# Computed outward shift of the neighbours and defect formation energy for point defects in crystals that contain tellurium

We consider 11 point defects in crystals that contain tellurium. Their outward shift of the neighbours and defect formation energy were calculated at the PET-OMat-S level with UPET 0.3.1 and are listed in the table.

| crystal | crystal structure | defect | mean outward shift of neighbours (Å) | defect formation energy (eV) |
|---|---|---|---|---|
| Li2AlGaTe4 | I-4 | Al vacancy, cell of 31 atoms | -0.32 | 2.88 |
| BiSbTe2Se | – | Se vacancy (next to 2 Bi and 4 Sb), sheet, cell of 19 atoms | -0.16 | 2.04 |
| Cd5Te3Se2 | Cm | Se-on-Te antisite (site 2 of 3), cell of 30 atoms | -0.13 | -0.29 |
| Pb4TeSe3 | R-3m | Se-on-Te antisite, cell of 32 atoms | -0.08 | -0.27 |
| ScCuTeO | Pmm2 | Cu-on-Sc antisite, cell of 32 atoms | -0.04 | 5.13 |
| LaSbTe | P4/nmm | Sb-on-Te antisite, cell of 24 atoms | 0.01 | 1.75 |
| Ge2TeSe2S | – | S-on-Ge antisite (next to 2 S and 4 Se), sheet, cell of 36 atoms | 0.02 | 1.71 |
| Cd4HgTe3Se2 | Imm2 | Hg-on-Cd antisite (site 2 of 4), cell of 30 atoms | 0.02 | 0.74 |
| Na2Cu2TeO6 | C2/m | Na vacancy, cell of 32 atoms | 0.06 | 3.14 |
| Pb2TeSe | R-3m | Te-on-Se antisite, cell of 32 atoms | 0.09 | 0.35 |
| ZnCd3Te4 | P3m1 | Cd-on-Zn antisite, cell of 32 atoms | 0.12 | -0.10 |

- The highest defect formation energy in the table belongs to the Cu-on-Sc antisite in ScCuTeO (5.13 eV), and the lowest to the Se-on-Te antisite in Cd5Te3Se2 (-0.29 eV).
- No systematic connection between the defect formation energy and the outward shift of the neighbours is apparent in these results.
- Taking only the 3 crystals that contain cadmium, the mean defect formation energy comes to 0.12 eV. Over all other entries it is 2.09 eV.